For 10 crystals that contain magnesium, the effective electron mass, band gap and volume per atom were calculated with r2SCAN+D3(BJ)-ATM in the unnamed code and collected in the table below. The mean atomic mass was worked out from the formula and was not part of the computed results.

```
crystal             electron mass (mₑ)  band gap (eV)  mean atomic mass (u)  volume per atom (Å³)
Mg2Zn2CdTe5 (Imm2)               0.151           1.99                    93                31.452
MgSe (zinc blende)               0.215           3.39                    52                25.955
CaMg2ZnCd2S6 (Cm)                0.245           2.68                    48                23.982
MgCdO2 (I-42d)                   0.275           1.69                    42                13.724
MgZn2Si3N6 (P31m)                0.284           1.56                    27                10.467
SrMgO2 (P4/mmm)                  0.308           2.62                    36                13.834
Mg3CdSiSnO8 (R3m)                0.326           2.65                    33                10.976
Mg4VO5 (I4/m)                    0.369           1.56                    23                 9.390
MgCdCl4 (C2/m)                   0.472           4.65                    46                23.701
MgHfSi2O7 (C2)                   0.726           5.55                    34                11.360
```

A larger effective electron mass tended to go with a lower mean atomic mass in this table. MgCdCl4 and MgZn2Si3N6 did not fit this. The effective electron mass of MgCdCl4 was larger (0.472 mₑ against 0.284 mₑ), but its mean atomic mass, 46 u, was higher than the 27 u of MgZn2Si3N6.

Another exception was found for MgHfSi2O7, which had a larger effective electron mass than Mg4VO5 (0.726 mₑ and 0.369 mₑ) but a mean atomic mass that was higher (34 u and 23 u). Of the crystals in the table, 3 contain zinc. Their mean effective electron mass was 0.227 mₑ, against 0.384 mₑ for the others. Of all entries, MgHfSi2O7 had the largest effective electron mass, at 0.726 mₑ, and Mg2Zn2CdTe5 the smallest, at 0.151 mₑ.